Films that contain silicon compared by ionisation energy and band gap

For 21 films that contain silicon, the ionisation energy and band gap were calculated in VASP at the r2SCAN level and are listed below. Structures used here had been relaxed beforehand with PBE.

| crystal | crystal structure | film | ionisation energy (eV) | band gap (eV) |
|---|---|---|---|---|
| K2SiF6(110) | Fm-3m | 8.8 Å | 8.789 | 7.71 |
| SiGeO4(110) | C222_1 | 15.2 Å | 8.655 | 4.78 |
| SiO2(110) | I-4 | 18.8 Å | 8.454 | 4.32 |
| SiC(10-10) | wurtzite | 8.0 Å, H-capped | 5.171 | 3.39 |
| Si4SeO7(110) | – | 12 Å, Se at the surface | 6.872 | 3.13 |
| Zr2SiSnO8(100) | I-4m2 | 10.2 Å | 7.186 | 3.07 |
| Si2SeO3(0001) | – | 7 Å, Se at the surface | 6.745 | 2.79 |
| SiS2(110) | – | 10 Å, S at the surface | 7.038 | 2.77 |
| GeSiC2(110) | I-42d | 11.1 Å, H-capped | 4.970 | 2.38 |
| SiGe3(10-10) | P6_3mc | 3.5 Å, H-capped | 5.090 | 1.91 |
| Si2Ge3Sn(11-20) | P3m1 | 6.2 Å, H-capped | 4.891 | 1.66 |
| SiSn(100) | Pmm2 | 6.4 Å, H-capped | 4.856 | 1.59 |
| SiGe(110) | zinc blende | 7.9 Å, H-capped | 4.769 | 1.51 |
| Si2Ge(11-20) | P3m1 | 7.9 Å, H-capped | 4.824 | 1.48 |
| Si3Sn(11-20) | P3m1 | 10.1 Å, H-capped | 4.710 | 1.35 |
| Si3Ge(001) | C2/m | 13.4 Å, H-capped | 4.898 | 1.22 |
| Si4GeSn(010) | Imm2 | 8.1 Å, H-capped | 4.648 | 1.10 |
| HfSiO4(110) | F-43m | 8.7 Å | 6.022 | 1.03 |
| Si2Sn(010) | Imm2 | 18.6 Å, H-capped | 4.575 | 0.69 |
| Si2C(100) | Imm2 | 9.7 Å | 5.563 | 0.66 |
| Si3GeC2(100) | Imm2 | 6.5 Å | 5.284 | 0.50 |

At the top of the ionisation energy range sits K2SiF6(110) with 8.789 eV. At the bottom is Si2Sn(010) with 4.575 eV. Crystals with a larger band gap mostly have a higher ionisation energy as well, though not in every case. Against the tendency, SiGe(110) shows a larger band gap than Si3GeC2(100) (1.51 eV vs. 0.50 eV), while its ionisation energy is lower (4.769 eV vs. 5.284 eV). The same break in the pattern appears for Si2Ge3Sn(11-20) and HfSiO4(110). Si2Ge3Sn(11-20)'s band gap is larger, at 1.66 eV against 1.03 eV, whereas Si2Ge3Sn(11-20)'s ionisation energy is lower, at 4.891 eV against 6.022 eV.